# Band gaps of crystals of space group C2

The table lists the band gaps of 8 crystals of space group C2, calculated with RPBE in VASP 6.6.1. All structures come from an earlier relaxation with PBEsol. The mean atomic mass is derived from the formula alone.

| crystal | mean atomic mass (u) | band gap (eV) |
|---|---|---|
| ScHf2AlO7 | 49.17 | 4.17 |
| ZrSiO4 | 30.55 | 4.05 |
| SnSiO4 | 35.13 | 3.17 |
| SiSnS4 | 45.84 | 1.79 |
| SiSnSe4 | 77.11 | 1.11 |
| Al3Ga2Sb5 | 82.92 | 0.97 |
| HfTiSi3Ge | 63.87 | 0.00 |
| Ga3AuPt2 | 132.72 | 0.00 |

The band gap mostly falls as the mean atomic mass rises across the table. ScHf2AlO7 runs against this: its mean atomic mass is higher than that of SnSiO4 (49.17 u against 35.13 u), yet its band gap is larger (4.17 eV against 3.17 eV).

Band gaps calculated with RPBE are usually smaller than measured ones.